Table of band gap, lattice parameter a and density: crystals of space group R3m that contain selenium

We ran PW91 calculations in SIESTA for 8 crystals of space group R3m that contain selenium, and the table shows the resulting band gap, lattice parameter a and density. Mean atomic masses are taken from the formulas and are not part of the calculated output. With PW91, calculated volumes are usually a bit larger than measured ones, and densities a bit smaller as a result.

| crystal | band gap (eV) | a (Å) | density (g/cm³) | mean atomic mass (u) |
|---|---|---|---|---|
| Zn5SeS4 | 1.597 | 3.8768 | 4.3 | 53 |
| Cd5SeS4 | 0.763 | 4.2025 | 4.9 | 77 |
| Mg4Se3S | 2.628 | 4.2081 | 2.9 | 46 |
| Hg5SeS4 | 0.000 | 4.2316 | 7.5 | 121 |
| Cd2SeS | 0.699 | 4.2864 | 5.0 | 84 |
| Cd4Se3S | 0.620 | 4.3360 | 5.2 | 90 |
| ZnHgTeSe | 0.000 | 4.3762 | 6.7 | 118 |
| MgHg4Te2Se3 | 0.000 | 4.5272 | 6.7 | 132 |

There is a general trend in the table for the density to be lower where the band gap is larger. Along Zn5SeS4 1.597 eV, Cd5SeS4 0.763 eV, Hg5SeS4 0.000 eV, where one element descends its group, the band gap drops steadily from one member to the next. Grouping the rows helps here: the crystals that contain mercury, 3 in all, have a mean band gap of 0.000 eV, and the others have a mean of 1.261 eV.